This table holds ionisation energy and band gap for 10 single layers. The values come from SCAN calculations run in VASP 6.6.1. All structures used here come from a prior relaxation with rev-vdW-DF2.

\begin{tabular}{lrr}
\hline
crystal & ionisation energy (eV) & band gap (eV) \\
\hline
MoO3 & 8.9 & 1.93 \\
CrBr3 & 7.1 & 2.53 \\
Sn2AsBr & 5.3 & 0.66 \\
GeBi2Te4 & 5.3 & 1.09 \\
WSe2 & 5.3 & 1.68 \\
SnBiSbTe4 & 5.1 & 0.75 \\
GeC & 5.0 & 2.26 \\
SnPbO2 & 4.9 & 2.90 \\
WMoTe4 & 4.9 & 1.20 \\
Ge2SeS & 4.8 & 1.49 \\
\hline
\end{tabular}

The band gap ranges from 0.66 eV for Sn2AsBr up to 2.90 eV for SnPbO2. Sorting the crystals by ionisation energy leaves the band gaps without a clear trend. Compare SnBiSbTe4 and GeC. Their ionisation energies are nearly equal (5.1 eV against 5.0 eV), yet the band gap of SnBiSbTe4 is 0.75 eV and that of GeC is 2.26 eV.